# Calculated volume per atom, maximum atomic spin moment and formation energy of crystals that contain arsenic

These are calculated values, not measured ones: volume per atom, maximum atomic spin moment and formation energy for 11 crystals that contain arsenic, computed with PBE using VASP. The mean atomic mass column needs no calculation, since it is fixed by the formula. Calculations of this kind do not show whether all of these crystals can be made, and some of them exist only on paper.

| crystal | structure | mean atomic mass (u) | volume per atom (Å³) | max. spin moment of an atom (μB) | formation energy (eV/atom) |
|---|---|---|---|---|---|
| BaFeAuAs2 | I-4m2 | 108 | 23.09 | 2.9 | −0.48 |
| NdRh2As2 | P4/nmm | 100 | 18.51 | 3.1 | −0.92 |
| VRe2As6 | P2/m | 97 | 17.99 | 1.0 | −0.05 |
| CsRbCoAs2 | Cmcm | 85 | 32.38 | 1.1 | −0.28 |
| V5Pd9As7 | Amm2 | 83 | 15.68 | 1.7 | −0.33 |
| EuFe2As2 | I4/mmm | 83 | 16.97 | 6.5 | −0.60 |
| MnRuAs | P-62m | 77 | 14.82 | 3.6 | −0.20 |
| MnCoAs | Pnma | 63 | 12.88 | 3.0 | −0.26 |
| TiV2As | I4/mcm | 56 | 14.65 | 0.0 | −0.24 |
| Fe6AsP2 | P-6 | 52 | 11.58 | 2.2 | −0.35 |
| Cr12B3As2P4 | Pm | 44 | 11.67 | 1.4 | −0.24 |

Of all entries, CsRbCoAs2 has the largest volume per atom (32.38 Å³), while the volume per atom of Fe6AsP2 is smallest (11.58 Å³). There is a tendency for the volume per atom to be larger where the mean atomic mass is higher. The trend breaks for NdRh2As2 and CsRbCoAs2. Although NdRh2As2 has the higher mean atomic mass of the two (100 u and 85 u), its volume per atom is smaller, at 18.51 Å³ against 32.38 Å³.